### Calculated defect formation energy and maximum gap near the Fermi level of point defects in crystals that contain selenium

Here you find 12 point defects in crystals that contain selenium with their defect formation energy and maximum gap near the Fermi level, each calculated with rev-vdW-DF2 in Quantum ESPRESSO 7.5.

```
crystal     crystal structure                                                                         defect  defect formation energy (eV)  max. gap near the Fermi level (eV)
Ge2SnTe2Se               P3m1                                    Ge vacancy (next to 6 Te), cell of 23 atoms                          0.66                                0.56
WMoTe2Se2                P3m1                              Te-on-Se antisite (next to 3 W), cell of 24 atoms                          0.79                                0.63
ZnSnSeS                   R3m                                                   Se vacancy, cell of 27 atoms                          1.90                                0.43
Sb2TeSe2                  R3m                                    Sb vacancy (next to 6 Se), cell of 34 atoms                          1.90                                0.41
Mo4Se7S                    Pm                               S-on-Se antisite (site 4 of 7), cell of 24 atoms                         −0.52                                0.83
MoTeSe                  P-3m1  Te-on-Se antisite, +1.2% biaxial strain in the (0001) plane, cell of 24 atoms                          0.57                                0.42
SiSe2                    Ibam     Se interstitial, +1.5% biaxial strain in the (100) plane, cell of 37 atoms                          0.68                                1.40
PtSnSe2S2                P3m1                              Pt-on-S antisite (next to 3 Sn), cell of 24 atoms                          1.36                                0.71
GeSb2Te3Se                R3m                                              Li interstitial, cell of 29 atoms                         −0.77                                0.34
Bi3TeSe2                 P3m1                              Se-on-Bi antisite (site 6 of 6), cell of 36 atoms                          1.76                                0.29
WMoSe4                   C2/m                               W-on-Se antisite (site 4 of 4), cell of 24 atoms                          5.69                                0.52
W2TeSe3                  P3m1                                                   Te vacancy, cell of 23 atoms                          1.89                                0.52
```

The maximum gap near the Fermi level is largest for the Se interstitial in SiSe2, at 1.40 eV, and smallest for the Se-on-Bi antisite in Bi3TeSe2, at 0.29 eV. If you sort by defect formation energy, the maximum gaps near the Fermi level come out with no clear pattern.